# Computed energy above the bulk and band gap of sheets that contain selenium

The table lists 8 sheets that contain selenium. For each one it gives the energy above the bulk and band gap. All values were calculated with PBE+D3(BJ) in VASP.

| crystal | form | energy above the bulk (J/m²) | band gap (eV) |
|---|---|---|---|
| Ga2In2Se3S | single layer | 0.30 | 1.8 |
| GaIn5Se4S2 | 2 layers | 0.31 | 1.2 |
| PtSn2Se5S | single layer | 0.37 | 1.5 |
| Zr2TiSe3S3 | single layer | 0.45 | 0.3 |
| VAlSe2S2 | 2 layers | 0.47 | 0.0 |
| PtSnTeSeS2 | 2 layers | 0.51 | 0.0 |
| Sb4Se5S | single layer | 0.54 | 0.9 |
| TiMoSe4 | 3 layers | 0.59 | 0.0 |

There is a clear trend. A higher energy above the bulk tends to come with a smaller band gap. A few crystals may break it. Sb4Se5S and VAlSe2S2 go against the trend. The energy above the bulk is 0.54 J/m² for Sb4Se5S and 0.47 J/m² for VAlSe2S2. But the band gap is 0.9 eV for Sb4Se5S and 0.0 eV for VAlSe2S2, so it is larger for Sb4Se5S.